For each of 10 films with (11-20) faces, the band gap and mean nearest-neighbour distance given in the table were obtained from LDA calculations carried out with SIESTA 5.4.2.

\begin{tabular}{lrrrr}
\hline
crystal & crystal structure & film & band gap (eV) & mean nearest-neighbour distance (Å) \\
\hline
BeGeAs2(11-20) & R3m & 7.6 Å & 0.224 & 2.257 \\
Zn2SeS(11-20) & R3m & 5.9 Å & 2.262 & 2.304 \\
AlP(11-20) & NiAs type & 10.7 Å & 0.000 & 2.432 \\
LiIr(11-20) & WC type & 4.0 Å & 0.000 & 2.538 \\
Hg2AsI(11-20) & R3m & 4.4 Å & 2.339 & 2.606 \\
Zr2AuIrSn2(11-20) & R3m & 9.0 Å & 0.000 & 2.658 \\
ZnSnSb2(11-20) & R3m & 8.9 Å & 0.000 & 2.678 \\
MgCdTe2(11-20) & P3m1 & 4.6 Å & 2.781 & 2.731 \\
GeTe(11-20) & R3m & 8.4 Å & 0.671 & 2.787 \\
Ge2PbTe3(11-20) & – & 13 Å, Pb at the surface & 0.451 & 2.892 \\
\hline
\end{tabular}

For the crystals listed, mean nearest-neighbour distance and band gap appear to be unrelated, at least in any clear way. The mean nearest-neighbour distance ranges from 2.257 Å for BeGeAs2(11-20) to 2.892 Å for Ge2PbTe3(11-20).